We calculated mean nearest-neighbour distance and formation energy for 10 crystals that contain titanium with r2SCAN, running the unnamed code. The values follow. The mean atomic mass is not a calculated result but follows from the formula.

```
crystal      structure  mean atomic mass (u)  mean nearest-neighbour distance (Å)  formation energy (eV/atom)
Zr4Ti3SnO16       Pmm2                 36.80                               2.0248                      −3.267
Ti3WSi4           Pmm2                 54.97                               2.6152                      −0.365
SrSc2TiO6       P4/mmm                 32.14                               2.1245                      −2.771
ZrTiN2              Cm                 41.78                               2.1610                      −1.893
Ca2Ti2S3O3        Fmm2                 32.01                               2.1162                      −2.570
Ti3VS8            Immm                 37.59                               2.3506                      −1.277
TiV3S8            Immm                 38.10                               2.2910                      −1.014
TiNb2CN2          Amm2                 45.62                               2.2089                      −1.015
Ca2Ti2S5O         Fmm2                 35.22                               2.3251                      −1.985
BaTi2PbS6       P4/mmm                 63.26                               2.5832                      −1.442
```

A higher formation energy tends to go with a larger mean nearest-neighbour distance, though not without exceptions. An exception is TiV3S8. Its formation energy, −1.014 eV/atom, is higher than that of BaTi2PbS6, −1.442 eV/atom, but its mean nearest-neighbour distance, 2.2910 Å, is smaller than the 2.5832 Å of BaTi2PbS6. The largest mean nearest-neighbour distance is that of Ti3WSi4, at 2.6152 Å, and the smallest is that of Zr4Ti3SnO16, at 2.0248 Å.